Density, band gap and effective electron mass for a set of crystals that contain tellurium

The density, band gap and effective electron mass given below were computed for 8 crystals that contain tellurium at the LDA level, with CP2K 2026.2 used for all runs.

| crystal | structure | density (g/cm³) | band gap (eV) | electron mass (mₑ) |
|---|---|---|---|---|
| AlBiTeSe2 | R3m | 6.717 | 0.34 | 0.21 |
| Sc4Sb3AsTe4Se8 | R3m | 5.806 | 0.39 | 0.42 |
| Zn4Te3Se | P-43m | 5.795 | 1.07 | 0.09 |
| Zn6Te2Se3S | P3m1 | 5.494 | 0.33 | 0.09 |
| Ga6In2TeSe7 | P3m1 | 5.401 | 0.36 | 0.07 |
| Al8Te3Se3S2 | P3m1 | 3.680 | 0.64 | 0.53 |
| Mg4Te2SeS | Pm | 3.408 | 1.62 | 0.18 |
| Mg6Te2SeS3 | Pmm2 | 3.044 | 1.72 | 0.20 |

Where a crystal has a larger band gap than another, its density is in most cases lower. A counterexample is given by Sc4Sb3AsTe4Se8 and Zn6Te2Se3S. Although Sc4Sb3AsTe4Se8 has the larger band gap (0.39 eV against 0.33 eV), a higher density is obtained for it (5.806 g/cm³ against 5.494 g/cm³). The largest band gap in the table is found for Mg6Te2SeS3 (1.72 eV), and the smallest band gap for Zn6Te2Se3S (0.33 eV). Band gaps calculated with LDA are usually smaller than measured ones.